**Substitution energy and maximum gap near the Fermi level across point defects in crystals that contain selenium, calculated values**

I ran PBE calculations in CP2K 2026.2 for 11 point defects in crystals that contain selenium and collected their substitution energy and maximum gap near the Fermi level in the table below.

| crystal | crystal structure | defect | substitution energy (eV) | max. gap near the Fermi level (eV) |
|---|---|---|---|---|
| AlAgSe2 | I-42d | Zn-doped, cell of 32 atoms | 1.4 | 1.079 |
| Sb2TeSe2 | – | Bi-doped, sheet, cell of 35 atoms | 1.2 | 0.615 |
| ZnCdTeSe | R3m | As-doped, cell of 28 atoms | 1.9 | 0.618 |
| Sc4Se3S3 | – | Cd-doped, sheet, cell of 20 atoms | 4.2 | 1.435 |
| MgZnSe2 | P-4m2 | In-doped, cell of 32 atoms | 2.2 | 1.345 |
| ZnSe | I-4m2 | P-doped, −1% biaxial strain in the (001) plane, cell of 32 atoms | 1.8 | 1.198 |
| GeSe | – | S-doped, sheet, cell of 36 atoms | 0.0 | 1.170 |
| Cd4Te3Se | P3m1 | S-doped, cell of 32 atoms | −0.1 | 0.256 |
| GaSe | – | Bi-doped, sheet, cell of 36 atoms | 2.4 | 1.557 |
| KNbSe2 | P6_3/mmc | Br-doped, −2% biaxial strain in the (0001) plane, cell of 32 atoms | 1.4 | 0.485 |
| Cd2Hg2SeS3 | R3m | Sb-doped, cell of 32 atoms | 1.2 | 0.263 |

- I find the largest maximum gap near the Fermi level for Bi-doped GaSe, 1.557 eV, and the smallest maximum gap near the Fermi level for S-doped Cd4Te3Se, 0.256 eV.
- The data show a positive link between substitution energy and maximum gap near the Fermi level, although some crystals may not follow it.
- Not every crystal fits. Compared with S-doped GeSe, Br-doped KNbSe2 has a higher substitution energy (1.4 eV versus 0.0 eV) but a smaller maximum gap near the Fermi level (0.485 eV versus 1.170 eV).
- Crystals that contain cadmium (3 of them) average 0.379 eV in maximum gap near the Fermi level, while the remaining ones average 1.111 eV.